### Elastic constant C11, density and Young's modulus across crystals with the zinc-blende structure

We ran rSCAN calculations in GPAW 26.7.0 on 8 crystals with the zinc-blende structure, and what you see in the table are the resulting elastic constant C11, density and Young's modulus.

\begin{tabular}{lrrr}
\hline
crystal & C11 (GPa) & density (g/cm³) & Young's modulus (GPa) \\
\hline
InAs & 82 & 5.545 & 74.6 \\
CuCl & 65 & 4.277 & 24.8 \\
GaP & 145 & 4.070 & 140.4 \\
AlSb & 87 & 4.208 & 82.5 \\
CuBr & 57 & 5.225 & 31.0 \\
InP & 99 & 4.733 & 89.8 \\
AlAs & 117 & 3.696 & 113.0 \\
CuI & 55 & 5.710 & 40.9 \\
\hline
\end{tabular}

The density spans from 3.696 g/cm³ for AlAs up to 5.710 g/cm³ for CuI. A crystal with a higher elastic constant C11 here usually has a lower density, though it isn't a strict rule. If you compare InAs with CuCl, it goes against the trend. InAs has the higher elastic constant C11 (82 GPa against 65 GPa), and still its density (5.545 g/cm³) is higher than that of CuCl (4.277 g/cm³). If we go down the group in the series CuCl 4.277 g/cm³, CuBr 5.225 g/cm³, CuI 5.710 g/cm³, the density keeps rising.